Calculated volume per atom, band gap and formation energy of crystals of space group I4/m that contain oxygen

Here we report calculated volume per atom, band gap and formation energy for 15 crystals of space group I4/m that contain oxygen. All values come from PBEsol calculations run in VASP.

```
crystal    volume per atom (Å³)  band gap (eV)  formation energy (eV/atom)
ZrRuPb2O6                 13.00            0.0                      −1.819
Sr2TiTaO6                 12.41            0.0                      −3.186
Sr2CoTeO6                 12.38            0.0                      −1.946
TiRuPb2O6                 12.07            0.0                      −1.738
HfRuPb2O6                 12.86            0.0                      −1.857
MgMoPb2O6                 12.45            1.4                      −1.910
SnPbO3                    17.02            1.4                      −1.429
Ba4CaO5                   19.22            2.0                      −2.676
Mg2ZrSnO6                 12.11            2.2                      −2.373
Ca2ZrTiO6                 12.03            2.9                      −3.302
Lu2YAlO6                  11.79            2.9                      −3.204
Sr2CaWO6                  13.72            3.0                      −2.890
Ca2TiSnO6                 11.82            3.1                      −2.780
ZrO2                      14.21            3.9                      −3.416
Sr2ZrSnO6                 13.51            4.1                      −2.894
```

Looking at the formation energy, the largest value belongs to SnPbO3 (−1.429 eV/atom) and the smallest to ZrO2 (−3.416 eV/atom). On the whole, the formation energy falls as the band gap rises.

The trend does not hold for Mg2ZrSnO6 and Sr2TiTaO6. Although the band gap of Mg2ZrSnO6 is larger (2.2 eV versus 0.0 eV), its formation energy (−2.373 eV/atom) is higher than that of Sr2TiTaO6 (−3.186 eV/atom). Going down the group in the series TiRuPb2O6 −1.738 eV/atom, ZrRuPb2O6 −1.819 eV/atom, HfRuPb2O6 −1.857 eV/atom, the formation energy falls at every step. The band gaps reported here come from PBEsol, which usually places them lower than measurements do.